Table of band gap and shortest interatomic distance for crystals that contain zirconium

The following table holds results for 9 crystals that contain zirconium, namely their band gap and shortest interatomic distance. These were computed with r2SCAN in the unnamed plane-wave code.

```
crystal  structure  band gap (eV)  shortest distance (Å)
ZrS2      fluorite           0.13                   2.71
Zr3Si2      P4/mbm           0.00                   2.45
ZrSi2         Cmcm           0.00                   2.39
ZrN      rock salt           0.00                   2.29
ZrO2      fluorite           3.89                   2.20
ZrO2      P4_2/nmc           4.60                   2.07
ZrO2        P2_1/c           4.16                   2.05
PbZrO3        Amm2           3.12                   2.02
ZrSiO4    I4_1/amd           5.25                   1.62
```

The band gap mostly runs against the shortest interatomic distance, so that a larger shortest interatomic distance tends to come with a smaller band gap. ZrSi2 and ZrS2 are one counterexample. The shortest interatomic distance of ZrS2 (2.71 Å) is larger than that of ZrSi2 (2.39 Å), but the band gap of ZrS2 (0.13 eV) is larger than that of ZrSi2 (0.00 eV). ZrO2 (P4_2/nmc) and PbZrO3 also depart from the tendency: the shortest interatomic distance is larger for ZrO2 (P4_2/nmc) (2.07 Å) than for PbZrO3 (2.02 Å), whereas the band gap is larger for ZrO2 (P4_2/nmc) (4.60 eV) than for PbZrO3 (3.12 eV). Taken together, the 5 crystals in the table that contain oxygen have a mean band gap of 4.20 eV. For the other crystals, the mean is 0.03 eV.